In the following table I have gathered the elastic constant C33 and Debye temperature of 14 crystals that contain aluminium, which were obtained from rigid-ion Morse calculations carried out in LAMMPS.

```json
[
  {"crystal": "Al2O3", "structure": "R-3", "C33 (GPa)": 362, "elastic Debye temperature (K)": 890.69},
  {"crystal": "Ti2AlCuO6", "structure": "R3", "C33 (GPa)": 352, "elastic Debye temperature (K)": 635.93},
  {"crystal": "SrAl2SnO6", "structure": "P4/mmm", "C33 (GPa)": 320, "elastic Debye temperature (K)": 546.15},
  {"crystal": "Al2O3", "structure": "R-3c", "C33 (GPa)": 502, "elastic Debye temperature (K)": 943.59},
  {"crystal": "ScAlO3", "structure": "R3c", "C33 (GPa)": 302, "elastic Debye temperature (K)": 796.07},
  {"crystal": "Mg2Sc3AlO8", "structure": "R-3m", "C33 (GPa)": 292, "elastic Debye temperature (K)": 672.09},
  {"crystal": "Mg4ScAlO7", "structure": "P6_3/mmc", "C33 (GPa)": 262, "elastic Debye temperature (K)": 583.62},
  {"crystal": "Sr3Al2O6", "structure": "I4/mmm", "C33 (GPa)": 202, "elastic Debye temperature (K)": 390.09},
  {"crystal": "AlCuSn2O6", "structure": "R3", "C33 (GPa)": 293, "elastic Debye temperature (K)": 483.03},
  {"crystal": "ScZnAlO4", "structure": "R3m", "C33 (GPa)": 292, "elastic Debye temperature (K)": 609.01},
  {"crystal": "SrZrAl2O6", "structure": "P4/mmm", "C33 (GPa)": 336, "elastic Debye temperature (K)": 618.13},
  {"crystal": "CaTiAl2O6", "structure": "P4/mmm", "C33 (GPa)": 330, "elastic Debye temperature (K)": 603.33},
  {"crystal": "LiAlO2", "structure": "P4_12_12", "C33 (GPa)": 237, "elastic Debye temperature (K)": 442.47},
  {"crystal": "AlFeO3", "structure": "R32", "C33 (GPa)": 421, "elastic Debye temperature (K)": 815.91}
]
```

Crystals with a higher Debye temperature tend to have a higher elastic constant C33 as well, although this is a general tendency and not a strict rule. Not all crystals fit this pattern, as the case of Mg2Sc3AlO8 and CaTiAl2O6 shows: the Debye temperature of Mg2Sc3AlO8 is higher (672.09 K against 603.33 K), while its elastic constant C33 is lower (292 GPa against 330 GPa). The two ends of the range of Debye temperature are Al2O3 (R-3c), with the highest Debye temperature of 943.59 K, and Sr3Al2O6, with the lowest Debye temperature of 390.09 K. If the table is split into the 3 crystals that contain strontium and the others, the mean Debye temperature is 518.12 K for the first group and 679.61 K for the second.